**Effective hole mass, formation energy and minimum direct gap of crystals that contain arsenic**

Table of effective hole mass, formation energy and minimum direct gap for 8 crystals that contain arsenic. The calculations were done in GPAW 26.7.0 with SCAN. The mean atomic mass doesn't depend on the calculations at all. It follows from the formula.

| crystal | hole mass (mₑ) | formation energy (eV/atom) | mean atomic mass (u) | minimum direct gap (eV) |
|---|---|---|---|---|
| Al2Ga2SbAs3 (P-4m2) | 0.16 | -0.3704 | 67.49 | 1.05 |
| KSr2AsBr2 (P-6m2) | 0.86 | -1.8290 | 74.84 | 0.91 |
| Al3As2P (I-4m2) | 0.29 | -0.6505 | 43.63 | 2.16 |
| Al2SbAs (P-4m2) | 0.21 | -0.3791 | 62.66 | 1.02 |
| AlGa5As4P2 (Pmm2) | 0.17 | -0.4332 | 61.44 | 1.44 |
| Mg2CdAs2 (P-3m1) | 0.37 | -0.4570 | 62.17 | 0.82 |
| AlGa4As5 (I-4) | 0.14 | -0.4254 | 68.05 | 1.13 |
| AlGa2AsP2 (P3m1) | 0.24 | -0.5028 | 50.55 | 1.87 |

Roughly speaking, mean atomic mass runs against minimum direct gap: a larger minimum direct gap mostly goes with a lower mean atomic mass. Compare AlGa4As5 with Mg2CdAs2: minimum direct gap is 1.13 eV and 0.82 eV, mean atomic mass is 68.05 u and 62.17 u. So AlGa4As5 has the larger minimum direct gap but the higher mean atomic mass. Splitting the table: the 3 crystals that contain phosphorus average 1.82 eV in minimum direct gap, the rest 0.99 eV.